The following table gives calculated volume per atom and lattice parameter c for 20 crystals with the hcp structure. The calculations used MACE-MPA-0 and were carried out in MACE 0.3.16.

| crystal | volume per atom (Å³) | c (Å) |
|---|---|---|
| Lu | 29.053 | 5.5207 |
| Ca | 42.523 | 6.4104 |
| Rh | 14.063 | 4.4149 |
| Gd | 33.014 | 5.7840 |
| Cd | 22.995 | 5.7838 |
| Mn | 10.996 | 4.0719 |
| Ti | 17.277 | 4.6840 |
| Yb | 40.332 | 6.3274 |
| Y | 32.437 | 5.6799 |
| Li | 19.964 | 4.9469 |
| Zr | 23.467 | 5.1889 |
| Pb | 31.462 | 5.8357 |
| Nb | 18.801 | 5.3056 |
| Ir | 14.444 | 4.4870 |
| La | 37.378 | 6.0911 |
| W | 16.625 | 5.0441 |
| Pd | 15.614 | 4.6072 |
| Tb | 32.098 | 5.7443 |
| Al | 16.458 | 4.7452 |
| Tc | 14.671 | 4.3588 |

Sorting by volume per atom and by lattice parameter c gives broadly similar orders, since crystals with a larger volume per atom tend to have a larger lattice parameter c. When Lu and Cd are compared, the tendency is reversed: Lu has the larger volume per atom, 29.053 Å³ against 22.995 Å³, yet its lattice parameter c is smaller, 5.5207 Å against 5.7838 Å. Y and Pb are a further exception. The volume per atom is larger for Y (32.437 Å³) than for Pb (31.462 Å³), but the lattice parameter c does not follow, since 5.6799 Å for Y is smaller than 5.8357 Å for Pb. The volume per atom spans a range from 10.996 Å³ for Mn up to 42.523 Å³ for Ca.